**Point defects in crystals that contain gallium: maximum gap near the Fermi level and change in volume per atom**

Listed here are 12 point defects in crystals that contain gallium together with their maximum gap near the Fermi level and change in volume per atom. The values come from PBE calculations run in GPAW.

```
crystal      crystal structure                      defect  max. gap near the Fermi level (eV)  change in volume (%)
GaAs               zinc blende  Be-doped, cell of 32 atoms                               0.387                -2.076
Al3Ga2SbAs4                R3m  Zn-doped, cell of 30 atoms                               0.425                -0.423
Ga3AlAs4                    Pm                    8.33% Zn                               0.479                -0.296
Al2Ga3As5                  R3m  Si-doped, cell of 30 atoms                               0.498                -0.124
Ga2AsP                     R3m  Te-doped, cell of 28 atoms                               0.534                 3.051
Al4Ga3As7                  R3m  Zn-doped, cell of 42 atoms                               0.606                -0.185
GaAlAs2                     Cm  Mg-doped, cell of 24 atoms                               0.657                 1.244
AlGa2As3                 I-4m2  Zn-doped, cell of 30 atoms                               0.673                -0.248
AlGaBAs3                C222_1  Si-doped, cell of 24 atoms                               0.880                 4.563
AlGaS3                    C2/m                      25% Ge                               0.905                 1.243
Ga2HgSe4                   I-4                      25% Ti                               1.023                 1.963
Ga2CdS4                    I-4  Zn-doped, cell of 35 atoms                               2.010                -0.050
```

The maximum gap near the Fermi level is largest for Zn-doped Ga2CdS4 and smallest for Be-doped GaAs, with values of 2.010 eV and 0.387 eV. In most cases, a crystal whose change in volume per atom is larger also has a larger maximum gap near the Fermi level. One exception is Te-doped Ga2AsP. Its change in volume per atom of 3.051 % is larger than the -0.050 % of Zn-doped Ga2CdS4, but its maximum gap near the Fermi level, 0.534 eV, is smaller than that of Zn-doped Ga2CdS4, 2.010 eV. The mean maximum gap near the Fermi level is 0.571 eV among the 9 crystals that contain arsenic and 1.313 eV among those that do not.